**Computed band gaps of crystals of space group I4_1md**

For 10 crystals of space group I4_1md, the band gaps given here were computed with PBEsol, using GPAW 26.7.0. Atomic positions and cells were taken from a prior relaxation with PBE. Unlike the other columns, the mean atomic mass comes from the formula alone and not from the calculations.

\begin{tabular}{lrr}
\hline
crystal & mean atomic mass (u) & band gap (eV) \\
\hline
TiGeO4 & 30.7 & 1.133 \\
NbNO & 41.0 & 1.066 \\
ScTaO4 & 48.3 & 3.099 \\
SiPbO4 & 49.9 & 0.407 \\
TiMoN & 52.6 & 0.000 \\
GePbO4 & 57.3 & 0.000 \\
Ba2S3 & 74.2 & 1.500 \\
TaP & 106.0 & 0.000 \\
WP & 107.4 & 0.000 \\
Au2BrCl & 127.3 & 1.931 \\
\hline
\end{tabular}

Plotted against each other, the mean atomic mass and the band gap of these crystals scatter without a clear trend.